For 14 crystals that contain hafnium, the longitudinal speed of sound, volume per atom and transverse speed of sound were calculated with CHGNet 0.3.0 in the chgnet package, and the results are collected below. The mean atomic mass in the table is not a result of the calculations but follows directly from the formula.

| crystal | structure | longitudinal speed of sound (km/s) | volume per atom (Å³) | mean atomic mass (u) | transverse speed of sound (km/s) |
|---|---|---|---|---|---|
| HfZn2 | cubic Laves | 3.271 | 16.599 | 103 | 1.363 |
| HfN | rock salt | 4.738 | 11.638 | 96 | 1.810 |
| HfRh3B | Pm-3m | 4.852 | 14.067 | 100 | 1.863 |
| BaSrHf2O6 | P4/mmm | 5.832 | 14.550 | 68 | 3.207 |
| HfTi2VO8 | Pmmm | 7.510 | 11.099 | 38 | 3.612 |
| HfCo | CsCl type | 3.605 | 15.787 | 119 | 1.161 |
| HfSO | P2_13 | 3.945 | 15.449 | 76 | 1.585 |
| Sr2HfMnO6 | P4/mmm | 5.928 | 13.043 | 50 | 3.290 |
| HfGeO4 | Pmn2_1 | 6.370 | 11.203 | 53 | 3.229 |
| HfTi2TaO8 | Cmmm | 6.157 | 11.608 | 49 | 3.006 |
| Hf2TiTaO8 | P2 | 4.994 | 13.473 | 59 | 1.883 |
| HfV3O8 | P2/m | 6.949 | 10.916 | 38 | 3.306 |
| HfSnO4 | Cmmm | 5.806 | 12.678 | 60 | 2.987 |
| HfV | CsCl type | 4.196 | 17.854 | 115 | 1.344 |

The highest transverse speed of sound belongs to HfTi2VO8 (3.612 km/s) and the lowest to HfCo (1.161 km/s). On the whole, the longitudinal speed of sound is higher where the transverse speed of sound is higher, although the rule is not strict. HfZn2 and HfCo provide a counterexample. The transverse speed of sound of HfZn2 is higher (1.363 km/s against 1.161 km/s), but the longitudinal speed of sound of HfZn2 is lower (3.271 km/s against 3.605 km/s). Among the crystals, 9 contain oxygen. Their transverse speed of sound averages 2.901 km/s, while that of the others averages 1.508 km/s.